The table lists 8 crystals of space group Cm that contain tin with their minimum optical phonon frequency, maximum zone-centre phonon frequency without LO shift and density. All values come from GFN1-xTB calculations run in tblite.

| crystal | min. optical phonon at Γ (cm⁻¹) | max. phonon at Γ, no LO shift (cm⁻¹) | density (g/cm³) |
|---|---|---|---|
| Si5Ge3Sn4 | -36 | 505 | 4.28 |
| Si2Ge5Sn5 | 11 | 416 | 5.19 |
| Si3Sn2 | 14 | 491 | 4.14 |
| Si2GeSn5 | 18 | 348 | 5.15 |
| Si3Ge4Sn3 | 32 | 361 | 4.69 |
| Si6Ge5Sn | 39 | 465 | 3.81 |
| Si5Ge3Sn2 | 39 | 447 | 4.09 |
| Si4Ge5Sn | 46 | 345 | 4.12 |

Si2Ge5Sn5 has the highest density here, 5.19 g/cm³. Si6Ge5Sn has the lowest, 3.81 g/cm³. The density and the minimum optical phonon frequency tend to go opposite ways. A higher density usually comes with a lower minimum optical phonon frequency. There can be exceptions. Not every pair follows this. For Si2GeSn5, the density is 5.15 g/cm³, above the 4.28 g/cm³ of Si5Ge3Sn4. But the minimum optical phonon frequency of Si2GeSn5 is 18 cm⁻¹, which is higher than the -36 cm⁻¹ of Si5Ge3Sn4. Here is how to read a minus sign in this table. It marks an imaginary phonon frequency. An imaginary frequency means the structure is not stable in this form.